Computed density and band gap for crystals of the CdI2 type that contain oxygen

Runs in the unnamed plane-wave code with PBEsol gave the density and band gap of the 6 crystals of the CdI2 type that contain oxygen listed in the table.

| crystal | density (g/cm³) | band gap (eV) |
|---|---|---|
| TaO2 | 9.80 | 0.0 |
| PbO2 | 8.36 | 0.7 |
| SnO2 | 5.71 | 2.2 |
| CrO2 | 4.05 | 0.0 |
| SiO2 | 3.58 | 6.3 |
| TiO2 | 3.47 | 2.7 |

In most cases, a crystal with a larger band gap showed a lower density. PbO2 and CrO2 were one exception. Although PbO2 had the larger band gap (0.7 eV, against 0.0 eV for CrO2), its density of 8.36 g/cm³ was higher than the 4.05 g/cm³ of CrO2. At the top of the range for density stood TaO2 with 9.80 g/cm³, and at the bottom stood TiO2 with 3.47 g/cm³.